**Computed lattice parameter c and density of crystals of space group P-62m that contain phosphorus**

I ran PBE+D3(BJ) calculations in VASP for 6 crystals of space group P-62m that contain phosphorus, and the table collects the resulting lattice parameter c and density. The mean atomic mass column comes from the chemical formula alone, not from the calculations.

| crystal | c (Å) | mean atomic mass (u) | density (g/cm³) |
|---|---|---|---|
| BaNaP | 4.64 | 63.8 | 3.8 |
| InB5P6 | 6.86 | 29.6 | 2.9 |
| AlGa2B3P3N3 | 6.65 | 27.8 | 3.2 |
| Al2GaB3P3N3 | 6.58 | 24.3 | 2.8 |
| ScB5P6 | 6.18 | 23.7 | 2.5 |
| AlB5P6 | 6.81 | 22.2 | 2.3 |

The density is highest for BaNaP, with 3.8 g/cm³, and lowest for AlB5P6, with 2.3 g/cm³. In most cases, a crystal whose density is higher also has a mean atomic mass that is higher. AlGa2B3P3N3 goes against this. Its density is higher than that of InB5P6 (3.2 g/cm³ against 2.9 g/cm³), yet its mean atomic mass is lower (27.8 u against 29.6 u). InB5P6 ends up less dense even though its atoms weigh more on average. They are simply spread out more, with a volume per atom of 16.884 Å³ against 14.612 Å³ for AlGa2B3P3N3. Because density is mean atomic mass over volume per atom, this is enough to put InB5P6 below AlGa2B3P3N3.